For 12 crystals of space group C2/m that contain platinum I calculated the shear modulus and Poisson's ratio with MACE-MPA-0, using MACE, and collected the results below.

```
crystal      shear modulus (GPa)  Poisson's ratio
PdPt3Si8                   59.62            0.339
Co3Ni3Pt2                 109.32            0.287
NiCu2Pt                    66.70            0.332
Fe4NiPd2Pt                 74.34            0.314
Fe3Pt2                     56.12            0.359
Fe3Ni2AgPt6                83.64            0.326
ZnNi2Pt3                   73.63            0.337
Co2PdPt                    92.76            0.294
TiPtSn2Se8                 13.70            0.290
Al6Pt5Ru                   60.28            0.355
Pd3PtSi8                   48.29            0.356
Ti2Co3Pt2Ir               125.20            0.279
```

Shear modulus and Poisson's ratio tend to move in opposite directions here. The crystals with a higher shear modulus mostly show a lower Poisson's ratio. Compare ZnNi2Pt3 and TiPtSn2Se8: ZnNi2Pt3 has a shear modulus of 73.63 GPa and TiPtSn2Se8 one of 13.70 GPa, so ZnNi2Pt3 has the higher shear modulus. Its Poisson's ratio is higher, though: 0.337 for ZnNi2Pt3, 0.290 for TiPtSn2Se8. For the 3 crystals that contain cobalt, the Poisson's ratio averages 0.287. The others average 0.334.